### Density and mean nearest-neighbour distance of crystals that contain nickel

VASP 6.6.1 was used with PBE to calculate density and mean nearest-neighbour distance. The calculations cover 6 crystals that contain nickel. The table below gives the results.

| crystal | structure | density (g/cm³) | mean nearest-neighbour distance (Å) |
|---|---|---|---|
| VNi3 | I4/mmm | 8.4 | 2.4952 |
| In4NiCu | I422 | 8.2 | 2.7721 |
| SrZrNi10 | P6/mmm | 7.8 | 2.4830 |
| NiAg2O4 | I4_1/a | 6.7 | 1.9145 |
| VNiF | R3m | 6.1 | 2.2018 |
| V2CoNiSi8 | C2/m | 4.4 | 2.3365 |

The density is highest for VNi3 (8.4 g/cm³) and lowest for V2CoNiSi8 (4.4 g/cm³). Sorting by mean nearest-neighbour distance gives a rough picture of the density. Crystals with a larger mean nearest-neighbour distance mostly also have a higher density. Compare V2CoNiSi8 with NiAg2O4. The mean nearest-neighbour distance is 2.3365 Å for V2CoNiSi8 and 1.9145 Å for NiAg2O4, so it is larger for V2CoNiSi8. The density is 4.4 g/cm³ for V2CoNiSi8 and 6.7 g/cm³ for NiAg2O4, which is lower for V2CoNiSi8.